The table below lists the formation energy, effective hole mass and band gap of 8 crystals that contain aluminium, as calculated with BEEF-vdW in VASP.

| crystal | structure | formation energy (eV/atom) | hole mass (mₑ) | band gap (eV) |
|---|---|---|---|---|
| NbAlPb2O6 | Fm-3m | −2.22 | 0.5 | 2.7 |
| AlAgSnTe4 | I-4 | −0.27 | 0.2 | 0.7 |
| Al5Sb2As3 | Imm2 | −0.33 | 0.3 | 0.9 |
| Mg2Al2Te2S3 | P-3m1 | −1.04 | 0.4 | 2.4 |
| Al4Cu2AsPSe4 | C222 | −0.60 | 0.4 | 0.9 |
| AlIn4P5 | R3m | −0.28 | 0.2 | 0.8 |
| Mg2AlAgSe4 | I-42m | −0.96 | 1.7 | 1.8 |
| AlGaIn2S4 | I-42m | −0.76 | 0.5 | 0.3 |

Among the crystals listed, NbAlPb2O6 has the largest band gap, at 2.7 eV, and AlGaIn2S4 the smallest, at 0.3 eV. Crystals with a larger band gap tend, on the whole, to have a lower formation energy. The tendency does not hold for Al5Sb2As3 and AlGaIn2S4. With a band gap of 0.9 eV, Al5Sb2As3 exceeds AlGaIn2S4 (0.3 eV) in this respect, but its formation energy of −0.33 eV/atom is higher than that of AlGaIn2S4, which is −0.76 eV/atom.